For 7 crystals that contain mercury I calculated the band gaps with PBE0@PBE, running the calculations in GPAW. The results are in the table that follows. Before these calculations, I relaxed the crystal structures with r2SCAN+D3(BJ). Unlike the other columns, the mean atomic mass follows from the formula alone.

| crystal | structure | band gap (eV) | mean atomic mass (u) |
|---|---|---|---|
| HgTe | P3_221 | 1.663 | 164.09 |
| HgSe | P3_221 | 1.967 | 139.78 |
| HgI | I4/mmm | 2.826 | 163.75 |
| HgS | P3_221 | 2.840 | 116.33 |
| Hg2SO4 | P2/c | 3.854 | 71.03 |
| HgCl | I4/mmm | 3.962 | 118.02 |
| Hg3Bi2S2Cl8 | C2/m | 4.743 | 91.16 |

As a tendency, the mean atomic mass falls as the band gap rises in this table. Compare HgI with HgSe. Although HgI has the larger band gap, 2.826 eV against 1.967 eV, its mean atomic mass of 163.75 u is higher than that of HgSe, 139.78 u.